The table lists the change in volume per atom, distance to the site's neighbours and density of states near the Fermi level of 16 point defects in crystals that contain lutetium, calculated with PBEsol in VASP.

| crystal | crystal structure | defect | change in volume (%) | mean distance to neighbours (Å) | DOS within 0.4 eV of the Fermi level (states/eV per atom) |
|---|---|---|---|---|---|
| LuOs2 | P6_3/mmc | 25% Ta | -2.2 | 3.073 | 0.906 |
| LuFe2 | cubic Laves | 25% Ta | -2.8 | 2.886 | 0.870 |
| Lu2TlAg | Heusler | 12.5% Au | -0.2 | 3.068 | 0.696 |
| LuTe | NiAs type | 12.5% I | -0.5 | 3.037 | 0.676 |
| LuOs3B2 | P6/mmm | Al-doped, cell of 36 atoms | 2.3 | 2.473 | 0.617 |
| Lu2InPd2 | P4/mbm | 25% Cu | -1.2 | 2.846 | 0.593 |
| LuS | rock salt | 25% Cl | 0.3 | 2.684 | 0.482 |
| LuCu5 | I-4m2 | Zr-doped, −2% biaxial strain in the (001) plane, cell of 24 atoms | -0.6 | 2.838 | 0.458 |
| LuZnInNi | F-43m | Ga-doped, cell of 32 atoms | 0.3 | 2.820 | 0.408 |
| LuAl3 | P6_3/mmc | Pb-doped, cell of 24 atoms | 2.8 | 3.027 | 0.360 |
| LuNi2B2C | I4/mmm | 25% Al | 4.1 | 2.210 | 0.352 |
| Lu2Al8Co | P4/mmm | Nb-doped, cell of 33 atoms | -1.9 | 2.873 | 0.334 |
| LuTiN2 | P4/mmm | Ge-doped, cell of 32 atoms | 4.2 | 2.434 | 0.292 |
| LuBi | rock salt | 6.25% Si | -1.3 | 2.872 | 0.182 |
| LuSc2N3 | P-3m1 | 16.7% C | 1.9 | 2.331 | 0.175 |
| LuN | I4/mmm | 6.25% Hf, −0.8% biaxial strain in the (001) plane | -0.6 | 2.259 | 0.063 |

The distance to the site's neighbours was largest for LuOs2 with 25% Ta (3.073 Å) and smallest for LuNi2B2C with 25% Al (2.210 Å). When the crystals were compared pairwise, the one with the larger distance to the site's neighbours usually also had the higher density of states near the Fermi level. For Nb-doped Lu2Al8Co and Al-doped LuOs3B2, the relation was reversed: Nb-doped Lu2Al8Co had the larger distance to the site's neighbours (2.873 Å, compared with 2.473 Å), yet its density of states near the Fermi level (0.334 states/eV per atom) was lower than that of Al-doped LuOs3B2 (0.617 states/eV per atom). The 3 crystals that contain nitrogen had a mean distance to the site's neighbours of 2.341 Å, compared with 2.824 Å for the remainder.